Listed here are 14 crystals of space group P1 that contain nitrogen with their Young's modulus, lattice parameter b and volume per atom, calculated at the PET-OMat-S level using UPET 0.3.1.

| crystal | Young's modulus (GPa) | b (Å) | volume per atom (Å³) |
|---|---|---|---|
| Ta3Nb3P2N4 | 322 | 5.862 | 12.8 |
| Sc2Al2GaInN6 | 257 | 6.914 | 10.5 |
| MgZn3Si2Ge2N8 | 255 | 5.401 | 11.2 |
| Mg4Si3GeN8 | 252 | 5.371 | 11.1 |
| YSc2GaN4 | 240 | 6.463 | 12.3 |
| Mg3CdSi2Ge2N8 | 230 | 5.478 | 11.8 |
| HfSi4GeN8 | 226 | 5.839 | 10.9 |
| Mg4SiGe3N8 | 225 | 5.491 | 11.8 |
| YGa9In2N12 | 199 | 6.676 | 12.9 |
| Zr2HfSi3N8 | 192 | 5.819 | 12.0 |
| MgZn3Ge2Sn2N8 | 189 | 5.713 | 12.9 |
| Zn5CdW2N8 | 146 | 5.790 | 13.1 |
| Ga6As3PN2 | 131 | 6.456 | 18.4 |
| In5AsP3N | 81 | 7.095 | 24.6 |

Crystals with a larger volume per atom mostly have a lower Young's modulus. Ta3Nb3P2N4 does not fit this tendency: its volume per atom is larger than that of HfSi4GeN8 (12.8 Å³ against 10.9 Å³), yet its Young's modulus is higher (322 GPa against 226 GPa). Ta3Nb3P2N4 and MgZn3Ge2Sn2N8 have nearly the same volume per atom (12.8 Å³ and 12.9 Å³), yet their Young's moduli differ clearly: 322 GPa against 189 GPa. In5AsP3N has the largest volume per atom in the table, at 24.6 Å³, while Sc2Al2GaInN6 has the smallest, at 10.5 Å³. Of the crystals in the table, 3 contain phosphorus. Their mean volume per atom is 18.6 Å³, compared with 11.9 Å³ for the remaining ones.